## Table of maximum gap near the Fermi level and outward shift of the neighbours for point defects in crystals that contain gallium

Each row is one of 16 point defects in crystals that contain gallium. The columns give the maximum gap near the Fermi level and outward shift of the neighbours. These were calculated in VASP 6.6.1 with PBEsol.

```
crystal     crystal structure                                                                                      defect  max. gap near the Fermi level (eV)  mean outward shift of neighbours (Å)
Ga2O3                    R-3c                                                                Ga vacancy, cell of 39 atoms                               2.574                                  0.16
AlGaInAs3                Imm2                                                                Ga vacancy, cell of 29 atoms                               0.491                                 -0.28
GaAlP2                    R3m                                                         Al-on-Ga antisite, cell of 28 atoms                               1.453                                  0.01
GaP                      R-3m                                                                 P vacancy, cell of 27 atoms                               0.479                                 -0.26
Al3GaAsP3                  Cm  Al vacancy (next to 2 As and 2 P), −1% biaxial strain in the (001) plane, cell of 31 atoms                               0.837                                 -0.28
Ga2In4Se5S                  –                                    Ga-on-In antisite (site 2 of 4), sheet, cell of 36 atoms                               1.671                                 -0.16
Ga3AsP2                 I-4m2                                                                 P vacancy, cell of 29 atoms                               0.536                                 -0.23
Al4GaP5                   R3m                                           Ga-on-Al antisite (site 4 of 4), cell of 30 atoms                               1.421                                  0.00
AlGa2N3                    Cm                                                  Ga vacancy (site 4 of 4), cell of 23 atoms                               1.565                                  0.17
AlGaIn2O6                  R3                                                   O vacancy (site 2 of 2), cell of 39 atoms                               1.489                                 -0.03
Ga2In2AsP3                R3m                                                          P-on-As antisite, cell of 32 atoms                               0.286                                 -0.06
AlGaCu2O4               P-3m1                                                                Cu vacancy, cell of 31 atoms                               1.748                                  0.04
AlGa2InO6                  R3                                                                Al vacancy, cell of 39 atoms                               2.460                                  0.19
Al2Ga2AsP3               Amm2                                                          P-on-As antisite, cell of 32 atoms                               1.302                                 -0.06
AlGaInN3                 P3m1                                           Al-on-Ga antisite (site 1 of 2), cell of 36 atoms                               0.762                                 -0.05
GaAlN2                   P3m1                                         N vacancy (next to 1 Al and 3 Ga), cell of 35 atoms                               2.449                                 -0.06
```

Crystals with a larger outward shift of the neighbours mostly have a larger maximum gap near the Fermi level. Compare the Al-on-Ga antisite in GaAlP2 and the N vacancy in GaAlN2. The Al-on-Ga antisite in GaAlP2 has a larger outward shift of the neighbours, 0.01 Å against -0.06 Å. Yet its maximum gap near the Fermi level is smaller, 1.453 eV against 2.449 eV. The mean outward shift of the neighbours is 0.09 Å for the crystals that contain oxygen. There are 4 of them. The mean for all other crystals is -0.11 Å.